We calculate the net spin moment per atom and band gap of 13 crystals that contain rubidium with PBEsol, using GPAW, and collect the results in the table below. The structures come from an earlier relaxation with PBE, not with the method used here. The mean atomic mass is not a result of the calculations. It follows directly from the formula.

| crystal | net moment per atom (μB) | mean atomic mass (u) | band gap (eV) |
|---|---|---|---|
| RbAlCuN2 (P-4m2) | 0.07 | 40.8 | 0.000 |
| RbScFeN2 (P-4m2) | 0.45 | 42.9 | 0.000 |
| RbScCuN2 (P-4m2) | 0.09 | 44.4 | 0.000 |
| RbVCl3 (P6_3/mmc) | 0.60 | 48.6 | 0.257 |
| RbMnCuS2 (I-4m2) | 1.00 | 53.6 | 0.375 |
| Rb2MnS2 (Ibam) | 1.00 | 58.0 | 1.007 |
| Rb4MoS4 (P-43m) | 0.22 | 62.9 | 0.265 |
| Rb2MnAuCl6 (P-3m1) | 0.41 | 63.6 | 0.000 |
| Rb4CoAuC4 (P-3m1) | 0.03 | 64.6 | 0.000 |
| Rb4MoSe2S2 (Cmm2) | 0.22 | 73.3 | 0.224 |
| Rb2MnSe2 (Ibam) | 1.00 | 76.8 | 1.052 |
| Rb4MoSe4 (P-43m) | 0.22 | 83.7 | 0.219 |
| Rb2MnTe2 (Ibam) | 1.00 | 96.2 | 0.909 |

As the band gap rises, the net spin moment per atom tends to rise too. Compare Rb4MoS4 and RbScFeN2: the band gap is 0.265 eV for Rb4MoS4 and 0.000 eV for RbScFeN2, while the net spin moment per atom is 0.22 μB and 0.45 μB. So Rb4MoS4 has the larger band gap but a smaller net spin moment per atom. The trend also fails for Rb4MoSe2S2 and Rb2MnAuCl6. Here Rb4MoSe2S2 reaches a larger band gap than Rb2MnAuCl6 does (0.224 eV and 0.000 eV), while the net spin moment per atom of Rb4MoSe2S2 is smaller than that of Rb2MnAuCl6 (0.22 μB and 0.41 μB). The mean net spin moment per atom is 0.88 μB for the 5 crystals that contain manganese and 0.24 μB for the rest.